**Calculated change in volume per atom, substitution energy and distance to the site's neighbours for lead-doped crystals that contain nitrogen**

The table lists 14 lead-doped crystals that contain nitrogen together with their change in volume per atom, substitution energy and distance to the site's neighbours. All values were calculated with SevenNet-l3i5 in SevenNet.

| crystal | crystal structure | defect | change in volume (%) | substitution energy (eV) | mean distance to neighbours (Å) |
|---|---|---|---|---|---|
| TaBiSN2 | P-6m2 | Pb-doped, cell of 30 atoms | 0.91 | 0.11 | 2.54 |
| ScAlInN3 | P3m1 | Pb-doped, cell of 36 atoms | 1.08 | 1.60 | 2.22 |
| Y2Sc2InN5 | R3m | Pb-doped, cell of 40 atoms | 1.13 | 1.92 | 2.41 |
| InAlN2 | I-42d | Pb-doped, cell of 32 atoms | 1.15 | 2.00 | 2.28 |
| Y3In2N5 | R-3m | Pb-doped, cell of 30 atoms | 1.59 | 1.79 | 2.49 |
| Ta2WMoN4 | P-6m2 | Pb-doped, cell of 32 atoms | 1.63 | 3.65 | 2.45 |
| Y3Sc2AlN6 | P3m1 | Pb-doped, cell of 36 atoms | 1.70 | 6.10 | 2.41 |
| InN | rock salt | Pb-doped, cell of 32 atoms | 1.79 | 1.60 | 2.46 |
| ScTiN2 | P4/mmm | Pb-doped, cell of 32 atoms | 1.91 | 8.01 | 2.26 |
| ZrHfN2 | P-6m2 | Pb-doped, cell of 36 atoms | 1.99 | 6.94 | 2.51 |
| ScN | rock salt | Pb-doped, cell of 32 atoms | 2.47 | 6.71 | 2.35 |
| HfTi4N4 | I4/m | Pb-doped, cell of 36 atoms | 2.76 | 6.12 | 2.48 |
| HfTiN | Cmmm | Pb-doped, cell of 24 atoms | 3.00 | 3.19 | 2.55 |
| AlBN2 | P-4m2 | Pb-doped, cell of 32 atoms | 4.03 | 7.74 | 2.12 |

Pb-doped ScTiN2 has the highest substitution energy in the table, 8.01 eV. At the other end, Pb-doped TaBiSN2 has the lowest substitution energy, 0.11 eV. Compare the columns for substitution energy and change in volume per atom. Where the substitution energy is higher, the change in volume per atom is mostly larger too. The tendency does not hold everywhere. Take Pb-doped ScTiN2 and Pb-doped HfTiN. The substitution energy of Pb-doped ScTiN2 is 8.01 eV and that of Pb-doped HfTiN is 3.19 eV, so Pb-doped ScTiN2 has the higher substitution energy. Even so, the change in volume per atom of Pb-doped ScTiN2 is smaller than that of Pb-doped HfTiN, 1.91 % compared with 3.00 %. Another exception is Pb-doped InAlN2 compared with Pb-doped InN. Pb-doped InAlN2 has the higher substitution energy, 2.00 eV against 1.60 eV. Yet its change in volume per atom is smaller, 1.15 % compared with 1.79 %. The 5 crystals that contain indium have a mean substitution energy of 1.78 eV. For the rest, the mean is 5.40 eV. Two points apply to the defects. They are neutral, and their energies are for exchange of atoms with the pure elements.